## Data on films with (110) faces that contain fluorine: ionisation energy, electron affinity and band gap

This table collects the calculated ionisation energy, electron affinity and band gap of 6 films with (110) faces that contain fluorine. All values come from PBE calculations carried out in CP2K. All crystal structures were relaxed beforehand with PBEsol.

```
crystal	crystal structure	film	ionisation energy (eV)	electron affinity (eV)	band gap (eV)
TiInF4(110)	P-43m	7.2 Å	3.23	2.876	0.4
Rb2NiF6(110)	Fm-3m	5.9 Å	7.75	5.853	1.9
LiVF4(110)	I4_1/a	6.9 Å	5.02	4.069	1.0
LiF(110)	rock salt	4.3 Å	6.96	1.111	5.8
Na4H3F(110)	P4/mmm	9.5 Å	4.34	0.583	3.8
CsRbNiF6(110)	F-43m	12.3 Å	7.48	5.900	1.6
```

On the whole, a larger electron affinity goes with a higher ionisation energy. One departure from the tendency involves TiInF4(110) and LiF(110). Although TiInF4(110) has the larger electron affinity of the two, at 2.876 eV against 1.111 eV, its ionisation energy of 3.23 eV is lower than the 6.96 eV of LiF(110). The values of electron affinity span the interval between Na4H3F(110), with 0.583 eV, and CsRbNiF6(110), with 5.900 eV.